Data for films with (010) faces that contain oxygen: mean nearest-neighbour distance and surface energy

This table holds calculated mean nearest-neighbour distance and surface energy for 11 films with (010) faces that contain oxygen. I ran the calculations in UPET at the PET-OMat-S level.

\begin{tabular}{lrrrr}
\hline
crystal & crystal structure & film & mean nearest-neighbour distance (Å) & surface energy (J/m²) \\
\hline
ScOF(010) & P2\_1/c & 7.7 Å & 2.0142 & 1.82 \\
HfSnO4(010) & Cmmm & 3.4 Å & 2.0532 & 1.88 \\
CaAl2O4(010) & P2\_1/m & 5.7 Å & 1.9447 & 0.93 \\
CaSc2ZrO6(010) & P2\_1/c & 10.3 Å & 2.0408 & 0.44 \\
SiGeO4(010) & P2\_12\_12 & 7.0 Å & 1.7210 & 1.14 \\
AgBiO2(010) & C2/m & 8.8 Å & 2.0911 & 0.31 \\
ScWO4(010) & Cmmm & 6.9 Å & 1.9851 & 0.60 \\
InMoO4(010) & Cmmm & 10.2 Å & 2.0125 & 0.58 \\
Mg3ZnO4(010) & C2/m & 7.5 Å & 2.0498 & 1.93 \\
Nb2O5(010) & Pmmn & 6.4 Å & 1.8880 & 0.61 \\
LaTaO4(010) & P2/c & 5.7 Å & 1.9765 & 0.48 \\
\hline
\end{tabular}

There is no clear tendency linking the mean nearest-neighbour distance with the surface energy among these crystals. No crystal here has a surface energy above that of Mg3ZnO4(010) (1.93 J/m²) or below that of AgBiO2(010) (0.31 J/m²). In mean nearest-neighbour distance, HfSnO4(010) and CaSc2ZrO6(010) are almost equal, at 2.0532 Å and 2.0408 Å. In surface energy they are not, at 1.88 J/m² and 0.44 J/m².